Calculated density, density of states near the Fermi level, lattice parameter a and formation energy of crystals of space group P-62m that contain titanium

The table lists the density, density of states near the Fermi level, lattice parameter a and formation energy of 13 crystals of space group P-62m that contain titanium, calculated with r2SCAN in the unnamed plane-wave code.

| crystal | density (g/cm³) | DOS within 0.2 eV of the Fermi level (states/eV per atom) | a (Å) | formation energy (eV/atom) |
|---|---|---|---|---|
| Ti5V | 4.831 | 1.37 | 5.0111 | 0.0770 |
| Ti5Nb | 5.252 | 1.36 | 5.0746 | 0.0585 |
| Ti5Ta | 6.653 | 1.35 | 5.0770 | 0.0582 |
| ZrTi5 | 4.986 | 1.01 | 5.1935 | 0.0274 |
| ScTi5 | 4.303 | 0.90 | 5.2048 | 0.0288 |
| TiCoSi | 5.875 | 0.65 | 5.9693 | −0.7438 |
| TiRuGe | 8.216 | 0.56 | 6.5575 | −0.6784 |
| TiGaNi | 7.155 | 0.51 | 6.7099 | −0.5866 |
| TiNbSi | 5.901 | 0.75 | 6.7993 | −0.7289 |
| Ti3Ta3SiGe2 | 9.896 | 0.75 | 6.8117 | −0.5757 |
| TiVGe | 6.273 | 0.74 | 6.8411 | −0.3977 |
| TiCdNi | 7.893 | 0.97 | 7.3286 | −0.0711 |
| Ti3In3Ir2 | 10.255 | 0.33 | 7.3387 | −0.6211 |

The data show a general trend of density rising with lattice parameter a. TiVGe deviates from this trend: its lattice parameter a (6.8411 Å) exceeds that of TiRuGe (6.5575 Å), yet its density (6.273 g/cm³) is lower than that of TiRuGe (8.216 g/cm³). The homologous series Ti5V 5.0111 Å, Ti5Nb 5.0746 Å, Ti5Ta 5.0770 Å shows a monotonic increase of lattice parameter a.